This table gives 14 crystals that contain oxygen with their net spin moments per atom, calculated in VASP 6.6.1 with r2SCAN. All structures had been relaxed with PBE+U before these calculations. Mean atomic mass is not a calculated result. It follows from the formula.

```
crystal       structure  mean atomic mass (u)  net moment per atom (μB)
CsRbMnO2     P2_12_12_1                    61                      0.00
Mn11NiO16            P2                    33                      0.11
Mg3FeNi8O16         R3m                    31                      0.50
Ca3VCoO6           C2/c                    30                      0.36
Ba4TiCr3O12        Cmmm                    47                      0.30
ScV3CoO8             Cc                    30                      0.08
Ba3CrNiO6          R-3c                    56                      0.00
Ba2YMn3O7          Pmmm                    49                      0.99
V2Cr2O7            Ima2                    29                      0.73
RbVO3              Pbcm                    37                      0.00
LiZrFeO4           Imma                    31                      0.00
NaNbV3O9         Pmn2_1                    29                      0.21
LiScMn2O4        P4/nmm                    28                      0.00
Mg4Cr2O7           Cmce                    24                      0.00
```

Between mean atomic mass and net spin moment per atom the table shows no evident link.